**Computed defect formation energy and outward shift of the neighbours for oxygen vacancies**

Calculations with PBEsol, performed in VASP, provide the defect formation energy and outward shift of the neighbours of the 8 oxygen vacancies shown below.

| crystal | crystal structure | defect | defect formation energy (eV) | mean outward shift of neighbours (Å) |
|---|---|---|---|---|
| IrRuW2O8 | Cmm2 | O vacancy (site 1 of 4), cell of 23 atoms | 3.686 | -0.27 |
| GeO2 | I-42d | O vacancy, cell of 23 atoms | 0.465 | -0.27 |
| Ba2LaCu3O6 | P4/mmm | O vacancy (5-fold site), cell of 23 atoms | 4.141 | -0.16 |
| Hf3TiO8 | I-42m | O vacancy (4-fold site), cell of 23 atoms | 5.817 | -0.15 |
| MgAl4CdO8 | F-43m | O vacancy (next to 3 Al and 1 Mg), cell of 27 atoms | 6.777 | -0.02 |
| Sc4ZrHfO10 | Amm2 | O vacancy (next to 2 Sc and 1 Zr), cell of 31 atoms | 6.740 | 0.02 |
| HfTi3O8 | P-4m2 | O vacancy (site 3 of 4), cell of 47 atoms | 5.916 | 0.05 |
| Ba2ZrTiO6 | P4mm | O vacancy (next to 1 Ti), cell of 29 atoms | 5.603 | 0.40 |

In most cases, a crystal with a larger outward shift of the neighbours than another also has the higher defect formation energy of the two. Compared with the O vacancy in MgAl4CdO8, the O vacancy in Ba2ZrTiO6 has a larger outward shift of the neighbours (0.40 Å versus -0.02 Å) but a lower defect formation energy (5.603 eV versus 6.777 eV), contrary to the general pattern. At 6.777 eV, the O vacancy in MgAl4CdO8 has the highest defect formation energy in the table, and the O vacancy in GeO2, at 0.465 eV, has the lowest.

All defects considered are neutral. Their energies are given for atoms exchanged with the pure elements.